**Calculated work function and density of states near the Fermi level of films with (001) faces**

Data: work function and density of states near the Fermi level of 9 films with (001) faces, each value calculated in VASP with r2SCAN+rVV10. The structures used here are those relaxed with r2SCAN.

| crystal | crystal structure | film | work function (eV) | DOS within 0.2 eV of the Fermi level (states/eV per atom) |
|---|---|---|---|---|
| LiTiO2(001) | I4_1/amd | 8.4 Å | 2.29 | 0.23 |
| Ti2NbN3(001) | I4/mmm | 6.4 Å | 3.04 | 0.34 |
| TaC(001) | rock salt | 4.4 Å | 3.21 | 0.34 |
| Mo(001) | bcc | 11.0 Å | 3.96 | 0.90 |
| VC(001) | rock salt | 22.6 Å | 4.33 | 0.55 |
| RuO2(001) | rutile | 4.6 Å | 4.50 | 0.55 |
| NiGe(001) | Pnma | 11.5 Å | 4.56 | 0.42 |
| NiRuMo(001) | C2/m | 12.0 Å | 4.92 | 1.04 |
| AuO(001) | C2/c | 10.2 Å | 5.96 | 0.70 |

A higher density of states near the Fermi level generally goes with a larger work function. Compare Mo(001) with NiGe(001): the density of states near the Fermi level is 0.90 states/eV per atom and 0.42 states/eV per atom, so Mo(001) has the higher density of states near the Fermi level. The work function of Mo(001) (3.96 eV) is nevertheless smaller than that of NiGe(001) (4.56 eV).